For 8 crystals of the WC type, the product of resistivity and mean free path, basal-plane Drude plasma energy and Fermi velocity were calculated with PBE, using FLEUR. The results are given in the following table. These calculations were performed on structures relaxed in advance with PBEsol.

| crystal | resistivity × mean free path (×10⁻¹⁶ Ω m²) | basal-plane Drude plasma energy (eV) | mean Fermi velocity (×10⁵ m/s) |
|---|---|---|---|
| MoP | 11.1 | 5.2 | 6.3 |
| LiPd | 10.4 | 7.3 | 7.5 |
| GaAg | 10.4 | 7.7 | 11.7 |
| LiPt | 9.6 | 8.1 | 8.7 |
| ZnPt | 7.4 | 7.1 | 7.2 |
| CdPd | 9.8 | 6.4 | 7.9 |
| AlCu | 12.9 | 6.2 | 8.3 |
| TiAl | 7.7 | 5.1 | 2.9 |

The basal-plane Drude plasma energy ranged from 5.1 eV for TiAl to 8.1 eV for LiPt. In most cases, a higher basal-plane Drude plasma energy was accompanied by a higher Fermi velocity. An exception to this tendency was LiPd: its basal-plane Drude plasma energy was higher than that of AlCu (7.3 eV against 6.2 eV), yet its Fermi velocity was lower (7.5 ×10⁵ m/s against 8.3 ×10⁵ m/s).